# Calculated change in volume per atom and distance to the site's neighbours for chlorine-doped crystals

The table lists change in volume per atom and distance to the site's neighbours for 13 chlorine-doped crystals. We compute every value with PBEsol, running VASP 6.6.1.

```json
[
  {"crystal": "Sn3Te2Se", "crystal structure": "P-3m1", "defect": "Cl-doped, cell of 24 atoms", "change in volume (%)": 1.225, "mean distance to neighbours (Å)": 3.0617},
  {"crystal": "Al2O3", "crystal structure": "C2/m", "defect": "Cl-doped, cell of 30 atoms", "change in volume (%)": 5.318, "mean distance to neighbours (Å)": 2.2454},
  {"crystal": "Ta2Se8I", "crystal structure": "I422", "defect": "Cl-doped, cell of 44 atoms", "change in volume (%)": -1.135, "mean distance to neighbours (Å)": 3.0777},
  {"crystal": "MgZnO2", "crystal structure": "Cm", "defect": "Cl-doped, cell of 36 atoms", "change in volume (%)": 4.233, "mean distance to neighbours (Å)": 2.4147},
  {"crystal": "ZnCdO2", "crystal structure": "P3m1", "defect": "Cl-doped, cell of 36 atoms", "change in volume (%)": 3.649, "mean distance to neighbours (Å)": 2.5409},
  {"crystal": "SrSnCO", "crystal structure": "P3m1", "defect": "Cl-doped, cell of 36 atoms", "change in volume (%)": 3.457, "mean distance to neighbours (Å)": 2.7197},
  {"crystal": "Zn2CdO3", "crystal structure": "P6_3mc", "defect": "Cl-doped, cell of 36 atoms", "change in volume (%)": 3.312, "mean distance to neighbours (Å)": 2.4499},
  {"crystal": "Cd3Hg3Se4S2", "crystal structure": "P3m1", "defect": "Cl-doped, cell of 36 atoms", "change in volume (%)": 0.901, "mean distance to neighbours (Å)": 2.8720},
  {"crystal": "MnSe", "crystal structure": "rock salt", "defect": "Cl-doped, cell of 28 atoms", "change in volume (%)": -0.454, "mean distance to neighbours (Å)": 2.8052},
  {"crystal": "Si", "crystal structure": "diamond", "defect": "Cl-doped, cell of 32 atoms", "change in volume (%)": 1.245, "mean distance to neighbours (Å)": 2.6802},
  {"crystal": "CdTe", "crystal structure": "zinc blende", "defect": "Cl-doped, cell of 32 atoms", "change in volume (%)": 0.179, "mean distance to neighbours (Å)": 2.8417},
  {"crystal": "Ca3GeO", "crystal structure": "Pm-3m", "defect": "Cl-doped, cell of 40 atoms", "change in volume (%)": 4.002, "mean distance to neighbours (Å)": 2.5512},
  {"crystal": "Cd4TeSe3", "crystal structure": "P4/mmm", "defect": "Cl-doped, cell of 32 atoms", "change in volume (%)": -0.916, "mean distance to neighbours (Å)": 2.8944}
]
```

Of all these crystals, Cl-doped Al2O3 shows the smallest distance to the site's neighbours at 2.2454 Å, while Cl-doped Ta2Se8I reaches 3.0777 Å, the largest distance to the site's neighbours here. When the distance to the site's neighbours goes up, the change in volume per atom mostly goes down.

Cl-doped Sn3Te2Se breaks this: its distance to the site's neighbours is 3.0617 Å against 2.8052 Å for Cl-doped MnSe, so it has the larger distance to the site's neighbours, yet its change in volume per atom of 1.225 % is larger than the −0.454 % of Cl-doped MnSe. The same thing happens with Cl-doped Ca3GeO and Cl-doped Zn2CdO3. Going from Cl-doped Zn2CdO3 to Cl-doped Ca3GeO, the distance to the site's neighbours rises from 2.4499 Å to 2.5512 Å, and still the change in volume per atom of Cl-doped Ca3GeO, at 4.002 %, is larger than the 3.312 % of Cl-doped Zn2CdO3. We get a mean distance to the site's neighbours of 2.4870 Å for the 6 crystals that contain oxygen and 2.8904 Å for all the others.